Table of densities of states near the Fermi level for crystals that contain tin

The following table covers 10 crystals that contain tin and gives their densities of states near the Fermi level as calculated with r2SCAN in VASP 6.6.1. These calculations use structures previously relaxed with PBEsol. Unlike the other columns, the mean atomic mass follows from the formula rather than from the calculations.

| crystal | mean atomic mass (u) | DOS within 0.2 eV of the Fermi level (states/eV per atom) |
|---|---|---|
| ScNbSn4 (F222) | 102.1 | 0.368 |
| SiGe6Sn (R3m) | 72.8 | 0.011 |
| CoCu2SnSe4 (I-42m) | 77.6 | 0.161 |
| Si2SnPbC2 (Imm2) | 67.7 | 0.175 |
| ZrV2SnH2 (Pmm2) | 52.3 | 0.393 |
| TaSiSn (P3_212) | 109.2 | 0.398 |
| Ta3Nb3Sn2 (Pmm2) | 132.4 | 1.059 |
| Au5Sn (R32) | 183.9 | 0.255 |
| Zr2SnC (P6_3/mmc) | 78.3 | 0.365 |
| V3Sn (P6_3/mmc) | 67.9 | 1.120 |

The density of states near the Fermi level ranges from 0.011 states/eV per atom for SiGe6Sn up to 1.120 states/eV per atom for V3Sn. The density of states near the Fermi level gives no useful indication of the mean atomic mass here. The density of states near the Fermi level hardly separates ZrV2SnH2 (0.393 states/eV per atom) from TaSiSn (0.398 states/eV per atom), while the mean atomic mass does: 52.3 u against 109.2 u. The 3 crystals that contain silicon have a mean density of states near the Fermi level of 0.195 states/eV per atom, the others 0.532 states/eV per atom.